For this exercise I calculated the change in volume per atom and density of states near the Fermi level of 16 point defects in crystals that contain nickel with r2SCAN, running the unnamed code, and collected the results in the table below.

\begin{tabular}{lrrrr}
\hline
crystal & crystal structure & defect & change in volume (\%) & DOS within 0.4 eV of the Fermi level (states/eV per atom) \\
\hline
ZrNi2Si2 & I4/mmm & 25\% Ga & 2.2 & 0.65 \\
Al6Ni3PtRu2 & P4/mmm & 4.17\% Ge & 0.3 & 0.37 \\
ZrNi3 & P6\_3/mmc & Cu-doped, cell of 24 atoms & 0.6 & 0.35 \\
InNi & CsCl type & 25\% Co & 0.8 & 0.37 \\
CoNiSi4 & P4/mmm & Fe-doped, cell of 24 atoms & -0.1 & 0.25 \\
NiCuAgSn & Pm & 25\% In & 3.8 & 0.40 \\
NbAl2Ni & I-4m2 & 20\% Ta & 0.0 & 0.76 \\
Ta2Ni & I4/mcm & Co-doped, cell of 24 atoms & -0.1 & 0.84 \\
MnNi3 & Cu3Au type & Cu-doped, cell of 32 atoms & 0.4 & 0.65 \\
NiPdSi2 & Pmn2\_1 & Co-doped, cell of 32 atoms & -1.7 & 0.28 \\
Ni4W & I4/m & 25\% Mo & -0.1 & 0.98 \\
Ni3PtSi4 & Pm & Ag-doped, cell of 32 atoms & 2.5 & 0.29 \\
HfGaNi & P-62m & Li-doped, cell of 27 atoms & 0.0 & 0.44 \\
Ni & fcc & Cr-doped, cell of 27 atoms & 1.0 & 1.18 \\
FeNi3 & Cu3Au type & Si-doped, cell of 32 atoms & 0.2 & 0.66 \\
Al3CoNi2 & P-3m1 & 25\% Au & 6.4 & 0.54 \\
\hline
\end{tabular}

No crystal in the table has a change in volume per atom above that of Al3CoNi2 with 25% Au (6.4 %) or below that of Co-doped NiPdSi2 (-1.7 %). Sorting the table by density of states near the Fermi level does not bring the change in volume per atom values into any recognizable order.